Calculated maximum gap near the Fermi level and change in volume per atom, point defects in crystals that contain indium

The table lists the maximum gap near the Fermi level and change in volume per atom of 10 point defects in crystals that contain indium. All values were calculated with r2SCAN in the unnamed code.

| crystal | crystal structure | defect | max. gap near the Fermi level (eV) | change in volume (%) |
|---|---|---|---|---|
| In2O3 | R-3c | 25% Li | 2.437 | -2.989 |
| MgGaInO4 | R3m | Cd-doped, cell of 28 atoms | 2.261 | 0.727 |
| Al2In2AsP3 | Pmm2 | Zn-doped, cell of 32 atoms | 1.694 | -0.137 |
| In2CdO4 | spinel | Zn-doped, cell of 56 atoms | 1.249 | -0.884 |
| AlGa2In3P6 | Cm | N-doped, cell of 36 atoms | 1.107 | -2.821 |
| ScAlGa2In2N6 | Cm | C-doped, cell of 36 atoms | 0.797 | 0.562 |
| InAgO2 | R-3m | Cd-doped, cell of 28 atoms | 0.792 | 0.333 |
| Ga2In3P5 | R3m | Pb-doped, cell of 30 atoms | 0.738 | 1.746 |
| Ga7InAs8 | Cm | Se-doped, cell of 32 atoms | 0.581 | 1.066 |
| ScIn3S6 | R3 | As-doped, cell of 30 atoms | 0.480 | 1.306 |

Where the maximum gap near the Fermi level was larger, the change in volume per atom was mostly smaller. Not every pair followed it. Cd-doped MgGaInO4 had a larger maximum gap near the Fermi level than N-doped AlGa2In3P6 (2.261 eV against 1.107 eV), but a change in volume per atom of 0.727 %, which was larger than the -2.821 % of N-doped AlGa2In3P6. Pb-doped Ga2In3P5 came out with the largest change in volume per atom (1.746 %), while In2O3 with 25% Li had the smallest (-2.989 %).